Using UPET 0.3.1 at the PET-OMat-S level, we calculated the shear modulus, elastic constant C13 and maximum zone-centre phonon frequency without LO shift of 10 crystals that contain rhenium. The results are tabulated below. The mean atomic mass column is taken from the formula rather than from the calculations.

| crystal | structure | shear modulus (GPa) | C13 (GPa) | max. phonon at Γ, no LO shift (cm⁻¹) | mean atomic mass (u) |
|---|---|---|---|---|---|
| ScRe5Sn2C2 | I4/mmm | 70.77 | 128.23 | 761.66 | 123.74 |
| ReMoO6 | P4mm | 87.10 | 103.09 | 910.91 | 47.27 |
| NiReP | P-62m | 100.97 | 161.57 | 434.75 | 91.96 |
| Co3Pt2Re3 | P-6m2 | 115.46 | 153.05 | 216.94 | 140.70 |
| TaRe2 | CdI2 type | 120.35 | 194.47 | 183.20 | 184.46 |
| Cr3Re | P4/mmm | 123.56 | 163.28 | 300.88 | 85.55 |
| Re2MoO9 | P4/mmm | 124.34 | 49.81 | 746.53 | 51.03 |
| TaRe2 | I4/mmm | 133.70 | 204.81 | 194.34 | 184.46 |
| RuRe | P3m1 | 158.07 | 186.04 | 213.32 | 143.64 |
| VIr6Re | P-6m2 | 195.80 | 197.14 | 240.56 | 173.81 |

At 204.81 GPa, the elastic constant C13 of TaRe2 (I4/mmm) is the highest in the set. At the other end, Re2MoO9 has an elastic constant C13 of 49.81 GPa. Sorting the table by mean atomic mass shows the elastic constant C13 generally increasing as well, with some exceptions. ScRe5Sn2C2 and Cr3Re go against this tendency. ScRe5Sn2C2 has the higher mean atomic mass (123.74 u against 85.55 u), yet its elastic constant C13 is lower (128.23 GPa against 163.28 GPa).